Results: elastic constant C13, density, longitudinal speed of sound and Poisson's ratio of crystals of space group R-3m

The values of elastic constant C13, density, longitudinal speed of sound and Poisson's ratio shown here for 11 crystals of space group R-3m come from PET-OMAD-S calculations carried out in UPET 0.3.1.

```
crystal   C13 (GPa)  density (g/cm³)  longitudinal speed of sound (km/s)  Poisson's ratio
NbW4          197.1            17.16                                4.84            0.328
Hf5C2N3       156.8            13.57                                5.89            0.227
YHfN2         119.8             9.76                                6.41            0.202
LaOF           72.2             5.89                                6.09            0.206
AlNi           71.0             5.82                                6.12            0.307
LiMoS2         59.5             4.69                                5.39            0.282
GaAlSb2        55.2             6.10                                3.74            0.357
Ni3Pb2S2       51.3             9.00                                3.31            0.337
Mg7Te6Se       32.2             4.83                                4.34            0.243
Sb             23.5             6.79                                3.25            0.232
LiYTe2         14.8             5.30                                3.35            0.202
```

There is a general tendency here: where the elastic constant C13 is higher, the longitudinal speed of sound is usually higher as well. One exception is NbW4 against AlNi: NbW4 has the higher elastic constant C13 (197.1 GPa against 71.0 GPa), yet its longitudinal speed of sound is lower, at 4.84 km/s compared with 6.12 km/s. Of all the entries, NbW4 comes out with the highest elastic constant C13 (197.1 GPa) and LiYTe2 with the lowest elastic constant C13 (14.8 GPa).